For 13 crystals that contain tellurium, SevenNet-0+D3(BJ) calculations in SevenNet 0.13.0 yield the volume per atom, elastic constant C44 and elastic constant C13 shown in the table.

| crystal | structure | volume per atom (Å³) | C44 (GPa) | C13 (GPa) |
|---|---|---|---|---|
| Bi4Sb2Te5Se | P3m1 | 32.275 | 17.9 | 34 |
| BiSbTeSe2 | R-3m | 28.953 | 16.1 | 33 |
| Mg4TeSe3 | P3m1 | 27.512 | 14.9 | 33 |
| Sb2Te3 | R-3m | 31.346 | 14.1 | 36 |
| Bi5AsTe3Se3 | P3m1 | 30.098 | 12.7 | 40 |
| InCdAsTe | R3m | 31.446 | 10.0 | 33 |
| W4Te3Se5 | P3m1 | 21.709 | 8.8 | 23 |
| Ga4TeSe3 | P3m1 | 25.898 | 8.6 | 12 |
| MoTeSe | P-6m2 | 22.156 | 8.1 | 29 |
| Ga2TeSe | P-6m2 | 27.141 | 7.0 | 11 |
| GaInTe2 | P-6m2 | 32.439 | 3.7 | 12 |
| Sb2Te2S | R3m | 28.852 | 3.1 | 29 |
| Ga2Tl2TeSe3 | P3m1 | 29.016 | 3.0 | 15 |

The elastic constant C13 ranges from 11 GPa for Ga2TeSe up to 40 GPa for Bi5AsTe3Se3. Crystals with a higher elastic constant C44 mostly have a higher elastic constant C13 as well.

One exception is Ga4TeSe3 compared with Sb2Te2S. Its elastic constant C44 is higher (8.6 GPa against 3.1 GPa), while its elastic constant C13 is lower (12 GPa against 29 GPa). BiSbTeSe2 also breaks the pattern. It has the higher elastic constant C44 (16.1 GPa against 12.7 GPa for Bi5AsTe3Se3), yet its elastic constant C13 is lower (33 GPa against 40 GPa). Splitting the table, the 4 crystals that contain gallium give a mean elastic constant C13 of 12 GPa, the remaining ones 32 GPa.

The calculations say nothing about whether each of these crystals can be made. Some of them exist only on paper.